# Table of Fermi velocity, elastic constant C12 and density of states near the Fermi level for crystals that contain arsenic

This table lists the Fermi velocity, elastic constant C12 and density of states near the Fermi level of 6 crystals that contain arsenic, calculated with PBE in CP2K 2026.2. The mean atomic mass is taken from the formula rather than from the calculations.

```
crystal  structure  mean Fermi velocity (×10⁵ m/s)  C12 (GPa)  DOS within 0.2 eV of the Fermi level (states/eV per atom)  mean atomic mass (u)
WAs         I4_1md                            3.99     177.38                                                        0.7                   129
WAs2        I4/mmm                            4.65      52.61                                                        0.8                   111
HgAsSe2       R-3m                            7.12      44.80                                                        0.5                   108
Al2AsP        R-3m                            7.24      57.19                                                        0.3                    40
AlAs     rock salt                            7.47      41.78                                                        0.4                    51
HfAs     rock salt                            8.29      31.57                                                        0.5                   127
```

Among these, WAs has the highest elastic constant C12 (177.38 GPa) and HfAs has the lowest elastic constant C12 (31.57 GPa). Crystals with a higher Fermi velocity tend to have a lower elastic constant C12. Al2AsP doesn't follow this tendency: its Fermi velocity is higher than that of WAs2 (7.24 ×10⁵ m/s against 4.65 ×10⁵ m/s), yet its elastic constant C12 is higher (57.19 GPa against 52.61 GPa).